The table lists density and Fermi velocity for 12 elemental crystals, all calculated with PBE in ABINIT.

```
crystal  structure  density (g/cm³)  mean Fermi velocity (×10⁵ m/s)
Hf             fcc            13.14                            4.48
Ag             fcc            10.02                           13.94
Ag        P6_3/mmc            10.02                           13.65
Nb             hcp             8.27                            4.70
In             fcc             6.94                           14.41
Sb             hcp             6.69                           10.08
Zr             fcc             6.52                            4.80
Ga            Cmce             5.70                            7.47
Si           Pm-3m             2.88                           13.10
Al          I4/mmm             2.63                           14.99
Al            Cmcm             2.54                           12.44
Mg             hcp             1.76                            9.97
```

Knowing the Fermi velocity of a crystal here says little about its density. Range of Fermi velocity: from 4.48 ×10⁵ m/s for Hf up to 14.99 ×10⁵ m/s for Al (I4/mmm). A pair worth recording: Sb and Mg, nearly matched in Fermi velocity (10.08 ×10⁵ m/s, 9.97 ×10⁵ m/s) but clearly apart in density (6.69 g/cm³, 1.76 g/cm³).